I ran PBE0@PBE calculations in GPAW for 13 crystals of space group R-3 that contain oxygen, and the table collects the resulting band gaps. Before these calculations, I had relaxed the crystal structures with PBEsol. The mean atomic mass in the table follows from the formula alone, not from any calculation.

| crystal | mean atomic mass (u) | band gap (eV) |
|---|---|---|
| SnSiO3 | 39.0 | 3.2 |
| NaBiO3 | 56.0 | 3.3 |
| LiBiO3 | 52.8 | 3.3 |
| WTeO6 | 50.9 | 4.2 |
| Na2MoSnO6 | 35.7 | 4.9 |
| SrSnO3 | 50.9 | 5.2 |
| Ba2SrSeO6 | 53.7 | 5.3 |
| Ba2SrWO6 | 64.2 | 5.5 |
| Li2TaSbO6 | 41.3 | 5.7 |
| CaCdC2O6 | 27.3 | 6.3 |
| SrSnB2O6 | 32.4 | 6.5 |
| MgCdC2O6 | 25.7 | 6.5 |
| La4Zr2HfO12 | 58.3 | 6.7 |

La4Zr2HfO12 has the largest band gap here (6.7 eV), while SnSiO3 sits at the other end with 3.2 eV. In this table I find no clear connection between the mean atomic mass and the band gap.